Computed refractive index, maximum zone-centre phonon frequency without LO shift, volume per atom and effective hole mass for a set of crystals of space group I-42d

The following table lists 14 crystals of space group I-42d together with their refractive index, maximum zone-centre phonon frequency without LO shift, volume per atom and effective hole mass, values that were obtained from PBEsol calculations carried out in the unnamed plane-wave code.

```
crystal  long-wavelength refractive index  max. phonon at Γ, no LO shift (cm⁻¹)  volume per atom (Å³)  hole mass (mₑ)
LiAlTe2                             2.507                                   336                  29.5            0.40
NaAlTe2                             2.435                                   331                  33.0            0.44
LiBS2                               2.363                                   694                  14.5            0.47
BeGeN2                              2.306                                   761                   9.2            0.54
LiGaS2                              2.245                                   380                  19.7            0.58
ZnBeS2                              2.405                                   569                  16.5            0.59
AuBS2                               3.270                                   623                  15.6            0.59
LiInS2                              2.266                                   379                  22.4            0.62
NaGaS2                              2.175                                   371                  22.5            0.62
AlCuS2                              2.628                                   436                  18.0            0.63
LiAlS2                              2.098                                   436                  19.6            0.70
CaLa2S4                             2.804                                   287                  22.4            0.80
ScAgSe2                             2.745                                   280                  26.6            1.14
AgPN2                               2.492                                  1060                  10.9            1.29
```

- Of all the crystals listed, AgPN2 shows the largest effective hole mass (1.29 mₑ), while the smallest effective hole mass belongs to LiAlTe2 (0.40 mₑ).
- No clear relation between the effective hole mass and the refractive index emerges from these results.
- No uniform trend in the effective hole mass is found along LiBS2 0.47 mₑ, LiAlS2 0.70 mₑ, LiGaS2 0.58 mₑ, LiInS2 0.62 mₑ, even though only one element is exchanged for the next one down its group.